Here we have 13 crystals of space group C2/m. Their Young's modulus, maximum zone-centre phonon frequency without LO shift and Debye temperature were computed with PBE, using the unnamed code.

```
crystal,Young's modulus (GPa),"max. phonon at Γ, no LO shift (cm⁻¹)",elastic Debye temperature (K)
Cu3Au5Sn8,67,188.59,188.73
Pb7SeS6,75,217.08,218.90
Sc4In3N7,279,557.33,617.72
TiNbV2O8,254,712.76,683.34
Sc4AlN5,357,639.80,879.35
Y6AlN7,257,564.89,592.49
ZnWO3,133,732.67,355.20
Sc6AlN7,364,631.03,884.04
HfTa2Mo2C5,471,688.08,593.80
Sc4GaN5,316,604.55,766.48
Y2Si2O7,157,1040.17,548.74
GaAlSb2,72,247.32,251.65
Sc4InN5,318,580.86,729.07
```

If you compare crystals two at a time, the one with the higher Debye temperature mostly also has the higher Young's modulus. Look at Sc4GaN5 and HfTa2Mo2C5 to see that the rule is not strict: Sc4GaN5 has a higher Debye temperature (766.48 K against 593.80 K), but a lower Young's modulus (316 GPa against 471 GPa).